### The minimum direct gap and volume per atom of crystals of space group P3m1 that contain selenium

We calculate the minimum direct gap and volume per atom of 8 crystals of space group P3m1 that contain selenium with PBEsol, using VASP, and collect the values in the table below.

| crystal | minimum direct gap (eV) | volume per atom (Å³) |
|---|---|---|
| Ca8MgCdSe10 | 1.230 | 30.027 |
| Mg6Se5S | 2.615 | 25.511 |
| HgPb2SeS2 | 0.478 | 24.691 |
| MgCd7Se2S6 | 0.758 | 25.381 |
| Mg3Hg3Te5Se | 0.252 | 32.833 |
| ZnPb3Se4 | 1.226 | 32.516 |
| Be2Cd4Se3S3 | 0.939 | 22.631 |
| Zn2Sn2SeS3 | 1.244 | 25.884 |

We find no clear connection between the volume per atom and the minimum direct gap of these crystals. The volume per atom ranges from 22.631 Å³ for Be2Cd4Se3S3 to 32.833 Å³ for Mg3Hg3Te5Se.